# Calculated surface energy and mean nearest-neighbour distance of films that contain rhodium

Listed below are the surface energy and mean nearest-neighbour distance of 9 films that contain rhodium. All values are calculated, with PET-OMat-S as the method and UPET as the program.

```
crystal         crystal structure    film  surface energy (J/m²)  mean nearest-neighbour distance (Å)
RhMo(11-20)               WC type   8.2 Å                   2.52                                 2.62
LaRh2As2(100)              P4/nmm   8.7 Å                   0.88                                 2.58
RhGe(001)                   P2_13   4.8 Å                   1.07                                 2.49
Al3NiRhIr(110)               P4mm   8.4 Å                   1.66                                 2.52
Al2RhOs(110)              Heusler   4.2 Å                   2.24                                 2.56
TiAlCoRh(110)                P4mm   4.2 Å                   1.76                                 2.45
Rh2SiGe(100)               Pmn2_1   6.4 Å                   1.44                                 2.38
RhTe2(100)                   Pnnm  10.8 Å                   0.74                                 2.60
AlCo2Rh(110)                 Pmmm   6.3 Å                   1.57                                 2.47
```

Of the crystals in the table, RhMo(11-20) has the highest surface energy, at 2.52 J/m², and RhTe2(100) the lowest, at 0.74 J/m². For these crystals, surface energy and mean nearest-neighbour distance appear to vary independently of each other.